We calculate the band gaps of 8 crystals that contain oxygen with SCAN, running GPAW 26.7.0, and collect the results in this table. We take the crystal structures from relaxations carried out with LDA. The calculations do not produce the mean atomic mass. We compute it from the formula.

```
crystal           structure  mean atomic mass (u)  band gap (eV)
HfO2               fluorite                  70.2            4.3
PbZrO3     cubic perovskite                  69.3            2.7
BaZr2PbO6              Pmm2                  62.3            4.0
LuGaO3                  R3c                  58.5            4.3
BaZrO3     cubic perovskite                  55.3            3.8
ZrSnO3     cubic perovskite                  51.6            2.1
LaAl2BiO6            P4/mmm                  49.8            3.4
ScInCu2O4             P-3m1                  43.9            1.2
```

Crystals with a larger band gap mostly have a higher mean atomic mass as well. Compare LuGaO3 with PbZrO3: LuGaO3 has a larger band gap (4.3 eV against 2.7 eV), and still its mean atomic mass is lower (58.5 u against 69.3 u).